# Calculated mean nearest-neighbour distance and density of crystals of space group Pmm2

This table contains calculated mean nearest-neighbour distance and density for 12 crystals of space group Pmm2. Method: PBE+D3(BJ). Program: CP2K. Unlike the other quantities, the mean atomic mass requires no calculation beyond the formula.

```
crystal       mean nearest-neighbour distance (Å)  density (g/cm³)  mean atomic mass (u)
Zn2Hg2Te2SeS                                 2.53              6.7                 112.3
In4SbAs2P                                    2.63              5.3                  95.2
Zn3CdTeSeS2                                  2.44              5.0                  72.4
Si2Ge3Sn3                                    2.56              4.9                  78.8
Al2In2SbAs2P                                 2.51              4.6                  73.3
Al3InSb4                                     2.69              4.6                  85.4
SrPbAsI                                      2.95              4.5                 124.2
SrPbPI                                       2.89              4.3                 113.2
CaCdAsI                                      2.76              3.9                  88.6
AlGaPN                                       2.07              3.9                  35.4
AlGa3P4                                      2.36              3.7                  45.0
B4PN3                                        1.51              2.3                  14.5
```

A higher mean atomic mass mostly goes with a larger mean nearest-neighbour distance in this set. The tendency does not hold in every case. Compare Zn2Hg2Te2SeS and Al3InSb4: the former has the higher mean atomic mass (112.3 u against 85.4 u), but its mean nearest-neighbour distance is smaller (2.53 Å against 2.69 Å). Of all entries, SrPbAsI has the largest mean nearest-neighbour distance, 2.95 Å, and B4PN3 the smallest mean nearest-neighbour distance, 1.51 Å.